Band gap and maximum atomic spin moment, calculated for crystals of space group P3m1

For 6 crystals of space group P3m1, band gap and maximum atomic spin moment were calculated with HSE06 in VASP, and the table gives the results. Relaxation of the structures was done earlier, with PBEsol. The mean atomic mass column follows directly from each formula.

| crystal | band gap (eV) | max. spin moment of an atom (μB) | mean atomic mass (u) |
|---|---|---|---|
| GdInO3 | 3.21 | 6.84 | 64 |
| MnCdTe2 | 1.71 | 4.49 | 106 |
| MnPb2TeSe2 | 0.46 | 4.47 | 126 |
| Cr2SeS | 0.00 | 3.82 | 54 |
| CrCuTeSe | 0.00 | 3.30 | 81 |
| TiWCN | 0.00 | 0.79 | 64 |

Broadly, maximum atomic spin moment rises with band gap. The band gap averages 0.15 eV among the 3 crystals that contain selenium and 1.64 eV among the rest.